Calculated volume per atom and maximum atomic spin moment of crystals that contain cobalt

The table lists the volume per atom and maximum atomic spin moment of 10 crystals that contain cobalt, calculated with HSE06 in the unnamed plane-wave code.

```
crystal   structure  volume per atom (Å³)  max. spin moment of an atom (μB)
CoAg3    Cu3Au type                 16.65                             2.050
CoNiS2         R-3m                 16.26                             0.882
ZrCo      CsCl type                 17.04                             1.768
CoAu3    Cu3Au type                 16.52                             2.082
Ti2CoW       P4/mmm                 14.88                             1.601
MnCoF6          R-3                 12.66                             2.728
VCo       CsCl type                 12.28                             1.853
Co3Pt    Cu3Au type                 12.73                             2.237
CaCo2O6       P-31m                 11.24                             1.059
CoPd8        I4/mmm                 14.78                             2.575
```

The maximum atomic spin moment and the volume per atom appear unrelated across these crystals.